### Films with (110) faces: calculated ionisation energy and electron affinity

For 7 films with (110) faces I computed ionisation energy and electron affinity at the HSE06@PBE level in GPAW 26.7.0. The table gives the values. The geometries had been relaxed with PBEsol before I ran these calculations.

| crystal | crystal structure | film | ionisation energy (eV) | electron affinity (eV) |
|---|---|---|---|---|
| CsF(110) | rock salt | 6.3 Å | 6.70 | 0.8 |
| C(110) | diamond | 15.1 Å, H-capped | 3.54 | 0.8 |
| CsI(110) | rock salt | 8.1 Å | 5.66 | 1.5 |
| SiGe(110) | zinc blende | 15.7 Å, H-capped | 4.74 | 3.3 |
| CdTe(110) | zinc blende | 11.4 Å | 5.63 | 3.6 |
| BN(110) | zinc blende | 8.9 Å | 7.57 | 3.8 |
| InAs(110) | – | 9 Å, As at the surface | 5.22 | 3.8 |

No clear connection between the electron affinity and the ionisation energy shows up in these results.